Table of crystals that contain selenium with effective hole mass, band gap and effective electron mass

We calculated the effective hole mass, band gap and effective electron mass of 15 crystals that contain selenium. The method was LDA. The calculations ran in SIESTA 5.4.2. Before these calculations, all structures were relaxed with r2SCAN. Note the difference between the columns. The mean atomic mass follows from the formula, not from the calculations.

```
crystal	structure	hole mass (mₑ)	mean atomic mass (u)	band gap (eV)	electron mass (mₑ)
Al4CdAs4Se	R3m	0.2	59.90	1.5	0.10
TaCu3SeS3	R3m	0.7	68.34	1.8	1.13
Al3GaCd2Se8	C2	0.4	71.95	1.7	0.16
NaInSe2	I-42d	0.5	73.94	1.3	0.19
Cd6SeS5	Cm	0.3	76.14	0.8	0.10
MgAg2GeSe4	I-4	0.2	78.57	0.4	0.07
Mg2Ag4GeSnSe8	C2	0.2	81.45	0.3	0.06
Zn5PbSe6	P3m1	0.4	83.99	0.5	0.81
Zn2Pb2SeS3	P3m1	0.7	90.04	0.6	0.67
Cd4TeSeS2	P1	0.2	90.04	0.4	0.06
Ge4SnTe2Se3	I4mm	0.2	90.13	0.3	0.17
Ge8Te5Se3	Cm	0.3	91.00	0.3	0.31
ZnCd4Te4Se	R3m	0.1	110.44	0.3	0.04
Cd6Te5Se	Cm	0.1	115.95	0.4	0.04
IrSnSe	P2_1/c	0.3	129.97	0.5	2.26
```

As a rule, a larger effective electron mass goes with a larger effective hole mass in this table. Not every pair follows the trend. For IrSnSe, the effective electron mass is 2.26 mₑ and the effective hole mass is 0.3 mₑ. For NaInSe2, they are 0.19 mₑ and 0.5 mₑ. So IrSnSe has the larger effective electron mass but the smaller effective hole mass. Take the 6 crystals that contain cadmium. Their effective electron masses average 0.08 mₑ. The remaining crystals average 0.63 mₑ.